**Table of band gap, lattice parameter c, density and mean nearest-neighbour distance for crystals of space group R-3m that contain oxygen**

Below are 6 crystals of space group R-3m that contain oxygen. For each, the table gives band gap, lattice parameter c, density and mean nearest-neighbour distance as calculated with PW91 in GPAW 26.7.0. Volumes from PW91 tend to be a little too large, so densities come out a little too low.

| crystal | band gap (eV) | c (Å) | density (g/cm³) | mean nearest-neighbour distance (Å) |
|---|---|---|---|---|
| KScO2 | 3.678 | 18.396 | 3.5 | 2.301 |
| NaScO2 | 4.046 | 16.398 | 3.5 | 2.218 |
| MgZnO2 | 2.503 | 14.771 | 5.1 | 2.132 |
| LiGaO2 | 3.650 | 14.703 | 4.9 | 2.070 |
| MgPtO2 | 0.000 | 18.332 | 9.0 | 1.961 |
| CoPtO2 | 0.000 | 17.895 | 11.3 | 1.940 |

KScO2 has the largest mean nearest-neighbour distance in the table, 2.301 Å. CoPtO2 has the smallest mean nearest-neighbour distance, 1.940 Å. Density and mean nearest-neighbour distance tend to move in opposite directions. Where the density is higher, the mean nearest-neighbour distance is mostly smaller. An example that breaks the trend is MgZnO2, whose density of 5.1 g/cm³ is higher than the 4.9 g/cm³ of LiGaO2, but whose mean nearest-neighbour distance of 2.132 Å is larger than the 2.070 Å of LiGaO2.